A computational survey of ionisation energy, electron affinity and band gap in films with (110) faces

This table collects PBE results for the ionisation energy, electron affinity and band gap of 16 films with (110) faces. I performed the calculations with CP2K 2026.2. Before these calculations, I relaxed the crystal structures with a different method, PBEsol.

<table>
<tr><th>crystal</th><th>crystal structure</th><th>film</th><th>ionisation energy (eV)</th><th>electron affinity (eV)</th><th>band gap (eV)</th></tr>
<tr><td>K3Sb(110)</td><td>Fm-3m</td><td>11.9 Å</td><td>2.658</td><td>2.3</td><td>0.4</td></tr>
<tr><td>BP(110)</td><td>zinc blende</td><td>16.0 Å</td><td>5.466</td><td>5.1</td><td>0.4</td></tr>
<tr><td>LiAsSe2(110)</td><td>C2/m</td><td>5.4 Å</td><td>5.120</td><td>4.7</td><td>0.4</td></tr>
<tr><td>TaCrO4(110)</td><td>I4_1md</td><td>4.7 Å</td><td>6.096</td><td>5.1</td><td>1.0</td></tr>
<tr><td>ZrSiO4(110)</td><td>F-43m</td><td>11.7 Å</td><td>5.434</td><td>4.3</td><td>1.1</td></tr>
<tr><td>Sc3In2N5(110)</td><td>I4/mmm</td><td>9.1 Å</td><td>4.146</td><td>3.0</td><td>1.1</td></tr>
<tr><td>HgTe(110)</td><td>zinc blende</td><td>4.6 Å</td><td>4.878</td><td>3.5</td><td>1.4</td></tr>
<tr><td>Rb2NiF6(110)</td><td>Fm-3m</td><td>8.9 Å</td><td>7.791</td><td>6.3</td><td>1.5</td></tr>
<tr><td>CsRbNiF6(110)</td><td>F-43m</td><td>12.3 Å</td><td>7.485</td><td>5.9</td><td>1.6</td></tr>
<tr><td>CdTe(110)</td><td>zinc blende</td><td>9.2 Å</td><td>5.224</td><td>3.6</td><td>1.7</td></tr>
<tr><td>GaN(110)</td><td>zinc blende</td><td>6.4 Å</td><td>5.814</td><td>4.2</td><td>1.7</td></tr>
<tr><td>TiO2(110)</td><td>I4_1/amd</td><td>6.7 Å</td><td>6.495</td><td>4.3</td><td>2.2</td></tr>
<tr><td>ZnS(110)</td><td>zinc blende</td><td>7.6 Å</td><td>6.058</td><td>3.5</td><td>2.5</td></tr>
<tr><td>CaV2O6(110)</td><td>C2/m</td><td>3.4 Å</td><td>7.130</td><td>4.5</td><td>2.7</td></tr>
<tr><td>Ta2O5(110)</td><td>Cmmm</td><td>7.3 Å</td><td>6.689</td><td>3.9</td><td>2.8</td></tr>
<tr><td>HfTiO4(110)</td><td>I4_1md</td><td>9.4 Å</td><td>7.554</td><td>4.6</td><td>2.9</td></tr>
</table>

A higher ionisation energy mostly goes along with a larger electron affinity in this set. Compare Ta2O5(110) and LiAsSe2(110). The ionisation energy of Ta2O5(110) is higher (6.689 eV against 5.120 eV), but its electron affinity is smaller (3.9 eV against 4.7 eV), contrary to the tendency. In terms of electron affinity, Rb2NiF6(110) (6.3 eV) and K3Sb(110) (2.3 eV) mark the two ends of the set.